Calculated values of the shear modulus and elastic constant C33 are reported for 11 crystals of four elements. All calculations were performed with SevenNet 0.13.0 at the SevenNet-l3i5 level.

```
crystal              shear modulus (GPa)  C33 (GPa)
Zn3Cd2Te2S3 (R3m)                     16         92
Sr3Zr2SnO9 (P4/mmm)                   86        304
Al4CoNiRu2 (I4/mmm)                   62        254
Zn4HgTe2Se3 (R3m)                     17         88
GaCdBiTe (R3m)                        12         58
Zn2Hg2SeS3 (P3m1)                     17        104
CsKSn2Br6 (P4/mmm)                     7         42
Ba2TiVO6 (P4/mmm)                     68        221
Ba2SrHf3O9 (P4/mmm)                   97        317
Cu6PdRuN2 (P4/mmm)                    50        272
Ba2NbRuO6 (P4/mmm)                    74        245
```

In most cases, the elastic constant C33 is higher where the shear modulus is higher. This tendency is not followed by Ba2TiVO6 and Cu6PdRuN2. Although the shear modulus of Ba2TiVO6 is higher (68 GPa against 50 GPa), its elastic constant C33 of 221 GPa is lower than the 272 GPa of Cu6PdRuN2. The mean shear modulus is 81 GPa for the 4 members that contain oxygen and 26 GPa for the remainder of the set.